Table of band gaps for crystals that contain oxygen

This table collects calculated band gaps for 10 crystals that contain oxygen. The method throughout is OFR2, and the program is VASP. All structures were first relaxed with HSE06. Only then were the listed properties calculated, with a different method. The mean atomic mass is not a result of the calculations. It follows directly from the chemical formula.

```json
[
  {"crystal": "KTlO", "structure": "C2/m", "band gap (eV)": 1.2, "mean atomic mass (u)": 86.5},
  {"crystal": "BaTi2PbO6", "structure": "Pmm2", "band gap (eV)": 2.3, "mean atomic mass (u)": 53.6},
  {"crystal": "BaCaTi2O6", "structure": "Pmm2", "band gap (eV)": 2.4, "mean atomic mass (u)": 36.9},
  {"crystal": "Ba2CaTi4PbO12", "structure": "Fmm2", "band gap (eV)": 2.5, "mean atomic mass (u)": 45.3},
  {"crystal": "TiO2", "structure": "Pbcn", "band gap (eV)": 2.8, "mean atomic mass (u)": 26.6},
  {"crystal": "SrO2", "structure": "I4/mmm", "band gap (eV)": 2.9, "mean atomic mass (u)": 39.9},
  {"crystal": "Ta2ZnO6", "structure": "P4_2/mnm", "band gap (eV)": 3.0, "mean atomic mass (u)": 58.1},
  {"crystal": "LuVO4", "structure": "I4_1/amd", "band gap (eV)": 3.1, "mean atomic mass (u)": 48.3},
  {"crystal": "NbAlO4", "structure": "C2/m", "band gap (eV)": 3.7, "mean atomic mass (u)": 30.6},
  {"crystal": "YTaO4", "structure": "C2/c", "band gap (eV)": 4.2, "mean atomic mass (u)": 55.6}
]
```

The mean atomic mass does not follow the band gap in any clear way across the crystals listed.